For 12 films with (100) faces, the density of states near the Fermi level and work function given here were obtained from calculations with PBEsol, performed in VASP.

| crystal | crystal structure | film | DOS within 0.2 eV of the Fermi level (states/eV per atom) | work function (eV) |
|---|---|---|---|---|
| LaFeSi(100) | – | 8 Å, La at the surface | 1.2 | 3.271 |
| Hf4Nb2Si3(100) | – | 10 Å, Nb at the surface | 1.0 | 3.694 |
| TiMoSi2(100) | Imm2 | 6.2 Å | 0.6 | 3.834 |
| In4NiAg(100) | I422 | 10.0 Å | 0.5 | 3.928 |
| Mn2As(100) | P4/nmm | 5.3 Å | 0.9 | 4.125 |
| AlPt4Si3(100) | – | 11 Å, Al at the surface | 0.5 | 4.354 |
| VWN2(100) | Imm2 | 7.0 Å | 0.5 | 4.545 |
| PtGe4(100) | P4/nbm | 12.0 Å | 0.4 | 4.631 |
| V2Mo3Si10(100) | – | 8 Å, V at the surface | 0.6 | 4.698 |
| NiSi2(100) | I4/mcm | 11.0 Å | 0.3 | 4.975 |
| AlBP2(100) | C2/m | 17.6 Å | 0.2 | 5.315 |
| VO2(100) | P4_2/mnm | 11.3 Å | 0.5 | 5.764 |

A larger work function is, for the most part, accompanied by a lower density of states near the Fermi level. V2Mo3Si10(100) and In4NiAg(100) do not follow the tendency. The work function is 4.698 eV for V2Mo3Si10(100) and 3.928 eV for In4NiAg(100), so larger for V2Mo3Si10(100), while the density of states near the Fermi level of V2Mo3Si10(100) (0.6 states/eV per atom) is higher than that of In4NiAg(100) (0.5 states/eV per atom).